Sheets that contain niobium compared by work function and layer spacing

Each row of the table belongs to one of 6 sheets that contain niobium and shows its work function and layer spacing, as CP2K calculates them with rev-vdW-DF2.

```
crystal                    form  work function (eV)  layer spacing (Å)
HfNbS4                 4 layers                5.70             5.8291
NbSe2      parallel, Se over Se                5.76             6.9354
TaNbSe2S2              2 layers                5.97             6.2992
NbWS4                  2 layers                6.11             6.0398
Nb3MoS8                2 layers                6.25             6.0505
NbS2                   3 layers                6.34             6.0628
```

Of all entries, NbS2 has the largest work function, at 6.34 eV, and HfNbS4 the smallest work function, at 5.70 eV. The data give no clear link between the layer spacing and the work function.